**Calculated densities of states near the Fermi level of crystals that contain niobium**

Here we give the densities of states near the Fermi level of 8 crystals that contain niobium. The values come from LDA calculations in GPAW. Before these calculations, all structures had been relaxed with PBE. The mean atomic mass comes from the formula alone, not from the calculations.

| crystal | structure | mean atomic mass (u) | DOS within 0.2 eV of the Fermi level (states/eV per atom) |
|---|---|---|---|
| TaNbSe5 | I4mm | 95.53 | 0.5 |
| Zr3NbSi4 | Pmmm | 59.86 | 0.5 |
| Nb2BiSbS4 | P-3m1 | 80.60 | 0.2 |
| Ta3NbC4 | Pmmm | 85.47 | 0.3 |
| Ti2NbRu4Mo | Pmmm | 86.11 | 0.9 |
| Ta2NbC3 | I4/mmm | 81.81 | 0.3 |
| TiNbAl4 | Amm2 | 41.45 | 0.6 |
| HfNb2N3 | P-3m1 | 67.72 | 0.4 |

No clear pattern connects the density of states near the Fermi level with the mean atomic mass in this table. The density of states near the Fermi level ranges from 0.2 states/eV per atom for Nb2BiSbS4 to 0.9 states/eV per atom for Ti2NbRu4Mo.